Below are the elastic constant C33, mean nearest-neighbour distance, minimum optical phonon frequency and bulk modulus of 9 crystals that contain tungsten. They were calculated with SevenNet, using SevenNet-0.

```
crystal            C33 (GPa)  mean nearest-neighbour distance (Å)  min. optical phonon at Γ (cm⁻¹)  bulk modulus (GPa)
Ti2WSi2 (P4/mbm)      177.12                                2.508                             78.1                 172
WSiGe (I4mm)          360.32                                2.659                            103.0                 183
NbCo3Rh3W (P-4m2)     289.99                                2.627                             66.0                 212
WSiC2 (P3m1)          405.58                                1.935                             41.0                 230
Ta3Cr2WC6 (P3)        390.09                                2.022                             50.0                 239
Al2WMo5 (P-4m2)       427.89                                2.559                            112.7                 247
Hf4WC5 (R-3m)         389.05                                2.276                             56.9                 270
TaWMoN3 (P3m1)        727.66                                2.192                             50.2                 363
VWN2 (P-3m1)          697.93                                2.118                             25.0                 374
```

The calculated minimum optical phonon frequency was highest for Al2WMo5 (112.7 cm⁻¹) and lowest for VWN2 (25.0 cm⁻¹). Crystals with a larger mean nearest-neighbour distance mostly had a higher minimum optical phonon frequency as well. Against this tendency, the minimum optical phonon frequency of WSiGe (103.0 cm⁻¹) was lower than that of Al2WMo5 (112.7 cm⁻¹), even though its mean nearest-neighbour distance was larger (2.659 Å against 2.559 Å).